Computed elastic constant C11, mean nearest-neighbour distance, Young's modulus and elastic constant C12 for crystals of four elements

The table below lists the elastic constant C11, mean nearest-neighbour distance, Young's modulus and elastic constant C12 of 8 crystals of four elements, all of which were calculated with CHGNet 0.3.0+D3(BJ) in the chgnet package.

| crystal | structure | C11 (GPa) | mean nearest-neighbour distance (Å) | Young's modulus (GPa) | C12 (GPa) |
|---|---|---|---|---|---|
| RbKMnF4 | I4mm | 87.0 | 2.28 | 42 | 24.40 |
| Li2TaAsO6 | R3 | 207.4 | 1.91 | 94 | 102.79 |
| CsKMnF4 | I4mm | 70.7 | 2.33 | 37 | 23.50 |
| ZnCdSeS | P3m1 | 78.2 | 2.41 | 39 | 44.48 |
| Sc3In3WO12 | R3 | 209.5 | 2.03 | 137 | 128.29 |
| KMnTlF4 | I4mm | 80.6 | 2.26 | 36 | 28.02 |
| Li2TaSbO6 | R3 | 163.8 | 1.98 | 44 | 81.11 |
| MgZnSeS | P3m1 | 73.2 | 2.38 | 29 | 50.52 |

- Within the table, Sc3In3WO12 has the highest Young's modulus, at 137 GPa, while MgZnSeS has the lowest, at 29 GPa.
- On the whole, the elastic constant C11 is higher where the Young's modulus is higher, even if not every pair of crystals follows this pattern.
- An exception to the trend appears when CsKMnF4 is compared with KMnTlF4. The Young's modulus of CsKMnF4, 37 GPa, is higher than that of KMnTlF4, 36 GPa, and still its elastic constant C11 is lower, 70.7 GPa against 80.6 GPa.

It should be kept in mind that such calculations cannot tell whether each of these crystals can be made, and several are known only on paper.